Using VASP 6.6.1 at the PBEsol level, we obtain the maximum atomic spin moment, density of states near the Fermi level and mean nearest-neighbour distance for 13 films that contain nickel. The table below summarizes them.

```
crystal           crystal structure                     film  max. spin moment of an atom (μB)  DOS within 0.2 eV of the Fermi level (states/eV per atom)  mean nearest-neighbour distance (Å)
Ni2CuAg(110)                      –   8 Å, Cu at the surface                               0.4                                                        1.5                                2.450
Ni2CuPd(001)                      –   9 Å, Cu at the surface                               0.6                                                        1.5                                2.435
Ni2Pd(100)                     Immm                    6.5 Å                               0.8                                                        1.8                                2.439
Ni5Pd2(100)                    C2/m                   12.0 Å                               0.8                                                        1.6                                2.469
NiPd(100)                         –  13 Å, Pd at the surface                               0.9                                                        1.6                                2.503
CoNiCu(010)                    Imm2                    8.8 Å                               1.8                                                        1.2                                2.414
CoNiPd(11-20)                  P3m1                    6.5 Å                               2.0                                                        1.2                                2.394
Fe2Ni2AsP(11-20)               R-3m                    3.7 Å                               2.1                                                        0.6                                2.213
Fe3Ni2(001)                    Immm                   13.1 Å                               2.6                                                        0.9                                2.409
Fe2Ni3(100)                    C2/m                   10.7 Å                               2.9                                                        1.0                                2.407
MnFeNi2(110)                   Pmmm                    6.0 Å                               3.4                                                        1.2                                2.427
Mn2NiSi(100)                  I-4m2                    3.6 Å                               3.7                                                        1.2                                2.344
Mn2Fe3Ni5(110)                    –   9 Å, Mn at the surface                               3.7                                                        0.9                                2.445
```

The mean maximum atomic spin moment is 3.6 μB among the 3 crystals that contain manganese and 1.5 μB among the others. The density of states near the Fermi level and the maximum atomic spin moment largely run against each other: where the density of states near the Fermi level is higher, the maximum atomic spin moment is usually smaller. Mn2NiSi(100) and Fe2Ni2AsP(11-20) depart from the trend. With a density of states near the Fermi level of 1.2 states/eV per atom, Mn2NiSi(100) exceeds Fe2Ni2AsP(11-20) (0.6 states/eV per atom), yet the maximum atomic spin moment of Mn2NiSi(100), 3.7 μB, is larger than that of Fe2Ni2AsP(11-20), 2.1 μB.